Density and mean nearest-neighbour distance across crystals that contain zirconium

This table holds density and mean nearest-neighbour distance for 11 crystals that contain zirconium. The values come from PET-OMAD-S calculations in UPET 0.3.1.

```
crystal                density (g/cm³)  mean nearest-neighbour distance (Å)
LuZr (Cm)                         9.05                                3.147
ZrTa (P-3m1)                     11.36                                2.966
ZrInAu (half-Heusler)            10.12                                2.780
Zr2HfTiSi4 (Pm)                   6.56                                2.551
Zr2TeN (Pmm2)                     7.51                                2.506
ZrTiS4 (P-4m2)                    3.94                                2.460
Zr2Ti2C3N (R-3m)                  6.12                                2.211
Zr3HfC4 (P-43m)                   6.51                                2.174
MgZrH6 (R-3m)                     3.74                                1.955
ZrHfSi2O8 (C222)                  5.56                                1.830
ZrSi3O8 (Cmmm)                    4.64                                1.814
```

- The density ranges from 3.74 g/cm³ for MgZrH6 to 11.36 g/cm³ for ZrTa.
- The density tends to be higher where the mean nearest-neighbour distance is larger.
- ZrTiS4 runs against this: its mean nearest-neighbour distance is larger than that of Zr3HfC4 (2.460 Å against 2.174 Å), but its density is lower (3.94 g/cm³ against 6.51 g/cm³).
- Zr2TeN (2.506 Å) and ZrTiS4 (2.460 Å) nearly match in mean nearest-neighbour distance. In density they differ clearly, 7.51 g/cm³ against 3.94 g/cm³.